This entry collects formation energy and birefringence of 7 crystals of three elements. We calculated everything with LDA, using VASP. The mean atomic mass is not a calculated result. It follows directly from the formula.

| crystal | formation energy (eV/atom) | mean atomic mass (u) | birefringence, extraordinary less ordinary index |
|---|---|---|---|
| YScO3 (P3m1) | −3.8978 | 36.4 | −0.0662 |
| YAlO3 (R-3c) | −3.7840 | 32.8 | −0.0479 |
| CeTeO (half-Heusler) | −1.2810 | 94.6 | 0.0000 |
| Cs3KCl4 (Im-3m) | −2.1240 | 72.5 | 0.0000 |
| HfRhSb (half-Heusler) | −0.9776 | 134.4 | 0.0000 |
| Li3PS4 (I-42m) | −1.0339 | 22.5 | 0.0573 |
| Al2CS (P3m1) | −0.5107 | 24.5 | 0.2026 |

On the whole, crystals with a higher formation energy also have a higher birefringence, though not every pair follows this. Compare HfRhSb with Li3PS4: formation energy is −0.9776 eV/atom and −1.0339 eV/atom, birefringence is 0.0000 and 0.0573. So HfRhSb has the higher formation energy but the lower birefringence. Mean birefringence: -0.0380 for the 3 crystals that contain oxygen, 0.0650 for all others.